The data set covers 14 films with (100) faces that contain tin. For each of them the table gives the surface energy and work function, calculated with PBEsol in VASP.

```
crystal          crystal structure    film  surface energy (J/m²)  work function (eV)
Na3Sn(100)                  I4/mmm   4.8 Å                   0.28               2.689
BaZn2Sn2(100)               P4/nmm   7.1 Å                   0.69               3.899
Si2Sn(100)                  I4/mmm   6.7 Å                   0.46               4.143
SnSb(100)                     Pmna  12.0 Å                   0.40               4.158
AuSn2(100)                    Pbca   6.9 Å                   0.70               4.167
Tl2SnPbTe4(100)               C2/m  22.2 Å                   0.30               4.210
SnPb(100)                     Pmma   7.1 Å                   0.42               4.219
Cu2AgAuSn2(100)               I4mm   6.2 Å                   0.93               4.444
NiAg2Sn(100)                P4/nmm   8.3 Å                   1.09               4.458
Cu2AgSn(100)                Pmn2_1   8.9 Å                   0.92               4.586
Si3Sn2C(100)                  Imm2  11.2 Å                   0.60               4.640
Cu3Sn(100)                    Pmmn   8.5 Å                   1.08               4.687
Ag2PdSn(100)                Pmn2_1   7.0 Å                   0.95               4.689
Si2Ge2SnC(100)               I-4m2   5.5 Å                   0.70               4.878
```

I see a tendency for crystals with a higher surface energy to have a larger work function too, with some exceptions. NiAg2Sn(100) has a higher surface energy than Si2Ge2SnC(100) (1.09 J/m² against 0.70 J/m²), yet its work function is smaller (4.458 eV against 4.878 eV). The tendency likewise fails for BaZn2Sn2(100) against Tl2SnPbTe4(100). The surface energy is higher for BaZn2Sn2(100) (0.69 J/m²) than for Tl2SnPbTe4(100) (0.30 J/m²), while the work function is smaller for BaZn2Sn2(100) (3.899 eV) than for Tl2SnPbTe4(100) (4.210 eV). With surface energy values of 0.69 J/m² and 0.70 J/m², BaZn2Sn2(100) and Si2Ge2SnC(100) are almost alike in this respect. Their work function values, 3.899 eV and 4.878 eV, are not.